For a first look at films that contain tungsten, the table shows the work function and density of states near the Fermi level of 8 of them, as calculated with vdW-DF in SIESTA. The crystal structures themselves come from an earlier relaxation with PBEsol, a separate method.

\begin{tabular}{lrrrr}
\hline
crystal & crystal structure & film & work function (eV) & DOS within 0.2 eV of the Fermi level (states/eV per atom) \\
\hline
Ta2WCN2(010) & Amm2 & 5.8 Å & 4.1 & 0.52 \\
NbWSi(001) & – & 10 Å, Si at the surface & 4.6 & 0.60 \\
WMo(010) & Cmmm & 8.9 Å & 4.4 & 0.87 \\
WMoC(11-20) & P3m1 & 4.5 Å & 3.9 & 0.89 \\
Ni4W(110) & I4/m & 12.0 Å & 4.0 & 0.96 \\
TaNbW(001) & – & 10 Å, Ta at the surface & 3.3 & 1.13 \\
Nb2W(001) & – & 10 Å, Nb at the surface & 3.1 & 1.33 \\
NbWMo(001) & – & 10 Å, Mo at the surface & 3.4 & 1.49 \\
\hline
\end{tabular}

The density of states near the Fermi level runs from 0.52 states/eV per atom for Ta2WCN2(010) up to 1.49 states/eV per atom for NbWMo(001). The work function and the density of states near the Fermi level tend to move in opposite directions: where the work function is larger, the density of states near the Fermi level is mostly lower.

The trend is not followed by NbWSi(001) and Ta2WCN2(010). The work function of NbWSi(001) is larger (4.6 eV, against 4.1 eV for Ta2WCN2(010)), while the density of states near the Fermi level of NbWSi(001), at 0.60 states/eV per atom, is higher than the 0.52 states/eV per atom of Ta2WCN2(010). If you take only the 4 crystals that contain niobium, their density of states near the Fermi level averages 1.14 states/eV per atom, compared with 0.81 states/eV per atom for the rest.